Table of density, lattice parameter a, density of states near the Fermi level and formation energy: crystals of space group Im-3m

Logged here are 17 crystals of space group Im-3m with their density, lattice parameter a, density of states near the Fermi level and formation energy, computed at the PBE level using VASP.

| crystal | density (g/cm³) | a (Å) | DOS within 0.2 eV of the Fermi level (states/eV per atom) | formation energy (eV/atom) |
|---|---|---|---|---|
| Mn3Fe5 | 8.273 | 5.628 | 1.18 | 0.0833 |
| Al3FeCo4 | 6.696 | 5.696 | 0.38 | -0.4637 |
| Fe7Ni | 8.077 | 5.697 | 0.98 | 0.0105 |
| Mn3Co5 | 8.221 | 5.704 | 0.99 | 0.0033 |
| Mn3Ni5 | 7.956 | 5.762 | 0.82 | -0.0352 |
| TiAl3Co4 | 6.325 | 5.763 | 0.54 | -0.5848 |
| Ga3Ir4Si | 14.792 | 6.090 | 0.72 | -0.3353 |
| ZrGa3Ir4 | 14.536 | 6.251 | 0.64 | -0.4795 |
| TiMo7 | 9.499 | 6.313 | 0.55 | -0.0842 |
| NbMo7 | 9.897 | 6.354 | 0.58 | -0.0494 |
| NbW7 | 17.530 | 6.394 | 0.44 | -0.0402 |
| Ta5W3 | 17.425 | 6.523 | 0.94 | -0.0558 |
| Au7W | 18.364 | 6.562 | 1.34 | 0.4011 |
| NbAu7 | 16.970 | 6.604 | 1.45 | 0.1798 |
| NbAg7 | 9.772 | 6.605 | 1.66 | 0.3638 |
| Ta7Nb | 15.436 | 6.638 | 1.41 | 0.0091 |
| NbIn7 | 7.611 | 7.314 | 0.86 | 0.2138 |

Where the formation energy is higher, the density of states near the Fermi level is mostly higher as well, though not in every case. Compare NbW7 and Ga3Ir4Si. Although NbW7 has the higher formation energy (-0.0402 eV/atom, with -0.3353 eV/atom for Ga3Ir4Si), its density of states near the Fermi level is lower, at 0.44 states/eV per atom against 0.72 states/eV per atom. The same happens with NbIn7 and Ta7Nb. With 0.2138 eV/atom for NbIn7 against 0.0091 eV/atom for Ta7Nb, NbIn7 has the higher formation energy, and still its density of states near the Fermi level (0.86 states/eV per atom) is lower than that of Ta7Nb (1.41 states/eV per atom). As is usual with PBE, volumes are likely slightly overestimated and densities slightly underestimated.